# Calculated band gaps of crystals of space group C2/m

We calculate the band gaps of 10 crystals of space group C2/m with r2SCAN+D3(BJ), using VASP, and collect the results in the table below. Before these calculations, another method, PBE+D3(BJ), relaxed the structures. The column with the mean atomic mass follows from the formula and does not depend on the calculations.

| crystal | mean atomic mass (u) | band gap (eV) |
|---|---|---|
| As2Te3 | 106.53 | 0.231 |
| As2Te2Se | 96.80 | 0.000 |
| Mg2SnBr6 | 71.86 | 2.927 |
| InSbTe3 | 123.88 | 0.000 |
| CdHgCl4 | 75.80 | 2.779 |
| Sb4Te4SeS | 110.85 | 0.000 |
| Sb2Te2S | 106.16 | 0.000 |
| ZnPS3 | 38.51 | 2.586 |
| GaCuBr4 | 75.48 | 0.549 |
| AgBiCl4 | 76.44 | 1.974 |

You can see a tendency for the band gap to be smaller where the mean atomic mass is higher. As2Te3 does not fit this tendency: its mean atomic mass is higher than that of As2Te2Se (106.53 u against 96.80 u), yet its band gap is larger, 0.231 eV against 0.000 eV. GaCuBr4 (75.48 u) and AgBiCl4 (76.44 u) hardly differ in mean atomic mass. Their band gap values, 0.549 eV and 1.974 eV, differ clearly.